## Table: volume per atom, formation energy and density, crystals of space group P-6m2

Below are 17 crystals of space group P-6m2 with their volume per atom, formation energy and density. All values were calculated in the unnamed code at the r2SCAN+SOC level.

```
crystal      volume per atom (Å³)  formation energy (eV/atom)  density (g/cm³)
W3MoN4                      10.17                     -0.2105             14.4
ZrNbN2                      11.29                     -1.5696              7.8
Ti2Pb2P3Cl3                 21.03                     -0.7000              5.6
Ca3SiTe                     30.27                     -0.9032              3.0
Nb5MoN6                     10.55                     -1.1222              8.5
LuTaS2                      20.86                     -1.1399              8.4
Nb4WC2N3                    10.88                     -0.9089              9.5
SrAlGe                      25.47                     -0.5606              4.1
Nb2P3                       17.01                     -0.7931              5.4
ScTaS2                      19.97                     -1.1259              6.0
Ta2P3                       16.91                     -0.7182              8.9
ThLuAl6                     19.97                     -0.4159              5.9
Hf2Pb2P3Cl3                 23.08                     -0.7044              7.0
Zr2Pb2P3Cl3                 22.98                     -0.7659              5.8
RuMo3N4                     10.08                     -0.1416              9.2
TaNb5N6                     10.64                     -1.3008              9.5
TaInS2                      20.88                     -1.0220              7.2
```

Of all entries, Ca3SiTe shows the largest volume per atom (30.27 Å³) and RuMo3N4 the smallest (10.08 Å³). Where the density is higher, the volume per atom tends to be smaller. The trend fails for Hf2Pb2P3Cl3 and Nb2P3. Although the density of Hf2Pb2P3Cl3 is higher (7.0 g/cm³, against 5.4 g/cm³), its volume per atom is larger, at 23.08 Å³ against 17.01 Å³. Hf2Pb2P3Cl3 is the denser of the two even though its volume per atom is larger. The reason is its heavier atoms: a mean atomic mass of 97.1 u against 55.7 u for Nb2P3. A further case: density is 7.2 g/cm³ for TaInS2 and 5.9 g/cm³ for ThLuAl6, so TaInS2 has the higher density. Even so, the volume per atom of TaInS2 (20.88 Å³) is larger than that of ThLuAl6 (19.97 Å³). The volume per atom goes up steadily as one element is swapped for the next down its group (Ti2Pb2P3Cl3 21.03 Å³, Zr2Pb2P3Cl3 22.98 Å³, Hf2Pb2P3Cl3 23.08 Å³). Similar density, different volume per atom: Nb5MoN6 has 8.5 g/cm³ and 10.55 Å³, LuTaS2 has 8.4 g/cm³ and 20.86 Å³.